**Data on lattice parameter a, elastic constant C13, elastic constant C33 and elastic constant C11 for crystals of space group P3m1 that contain carbon**

The table below holds the lattice parameter a, elastic constant C13, elastic constant C33 and elastic constant C11 of 9 crystals of space group P3m1 that contain carbon, obtained from PET-OMat-S calculations performed in UPET.

| crystal | a (Å) | C13 (GPa) | C33 (GPa) | C11 (GPa) |
|---|---|---|---|---|
| Si4GeC5 | 3.124 | 48 | 503.4 | 460 |
| HfNbMo2C2 | 3.117 | 138 | 365.4 | 382 |
| TaNbC | 3.131 | 133 | 423.2 | 401 |
| ZrHf2CN2 | 3.254 | 140 | 398.9 | 432 |
| ZrTaC | 3.217 | 88 | 329.2 | 328 |
| Sc2CS | 3.812 | 62 | 121.0 | 111 |
| Si6Ge7Sn2C | 3.951 | 34 | 152.7 | 107 |
| NbSnPbC | 3.451 | 26 | 105.6 | 101 |
| HfTiTa2Nb2C6 | 3.178 | 172 | 473.1 | 506 |

A larger lattice parameter a mostly goes with a lower elastic constant C33. Compared with HfNbMo2C2, HfTiTa2Nb2C6 has a larger lattice parameter a, 3.178 Å against 3.117 Å, and nevertheless a higher elastic constant C33, 473.1 GPa against 365.4 GPa. The lattice parameter a spans from 3.117 Å for HfNbMo2C2 to 3.951 Å for Si6Ge7Sn2C.